The following table gathers 15 films that contain silicon. For each of them, the work function, mean nearest-neighbour distance, surface energy and density of states near the Fermi level were obtained by calculation with LDA in VASP.

| crystal | crystal structure | film | work function (eV) | mean nearest-neighbour distance (Å) | surface energy (J/m²) | DOS within 0.2 eV of the Fermi level (states/eV per atom) |
|---|---|---|---|---|---|---|
| TiVCo2Si2(010) | P2_1/m | 7.2 Å | 4.8 | 2.2796 | 3.21 | 1.1 |
| CoNiSi2(010) | Pmn2_1 | 15.4 Å | 5.1 | 2.2383 | 3.09 | 0.6 |
| W2MoSi5Ge(010) | Fmm2 | 13.6 Å | 4.6 | 2.5334 | 2.67 | 0.5 |
| TiCoNi2Si2(010) | Pmc2_1 | 6.8 Å | 4.3 | 2.2908 | 2.61 | 0.8 |
| Hf2Si(101) | I4/mcm | 10.0 Å | 3.7 | 2.6714 | 2.48 | 0.7 |
| W3Si4Ge2(001) | C2/m | 13.7 Å | 4.6 | 2.5480 | 2.27 | 0.5 |
| TiTaSi4(110) | F222 | 4.1 Å | 4.4 | 2.4901 | 2.26 | 0.7 |
| TiSi2(010) | Fddd | 6.1 Å | 4.9 | 2.4874 | 2.23 | 0.6 |
| TiMoSi2(010) | P2_1/m | 4.0 Å | 4.5 | 2.5029 | 2.20 | 0.7 |
| NiSi(001) | Pnma | 5.5 Å | 4.5 | 2.2102 | 2.15 | 0.6 |
| TiSiGe(010) | Fdd2 | 10.7 Å | 4.1 | 2.5493 | 2.05 | 0.7 |
| CoSi2(111) | fluorite | 15.3 Å | 5.3 | 2.2771 | 1.77 | 0.5 |
| La2NiSi3(11-20) | P-6m2 | 8.1 Å | 3.8 | 2.5095 | 1.35 | 0.8 |
| NiSi2(111) | fluorite | 15.5 Å | 4.8 | 2.3038 | 1.28 | 0.3 |
| SrSi2(110) | I4_1/amd | 6.1 Å | 3.6 | 2.5761 | 0.86 | 0.4 |

The largest mean nearest-neighbour distance in the table belongs to Hf2Si(101) (2.6714 Å), the smallest to NiSi(001) (2.2102 Å). Crystals with a larger mean nearest-neighbour distance tend to have a smaller work function, though the rule is not without exceptions. One departure from the rule is found in TiSi2(010), whose mean nearest-neighbour distance of 2.4874 Å is larger than the 2.2102 Å of NiSi(001), while its work function of 4.9 eV is larger than the 4.5 eV of NiSi(001). TiCoNi2Si2(010) and CoSi2(111) have nearly the same mean nearest-neighbour distance, 2.2908 Å and 2.2771 Å, but clearly different work function: 4.3 eV for TiCoNi2Si2(010) and 5.3 eV for CoSi2(111).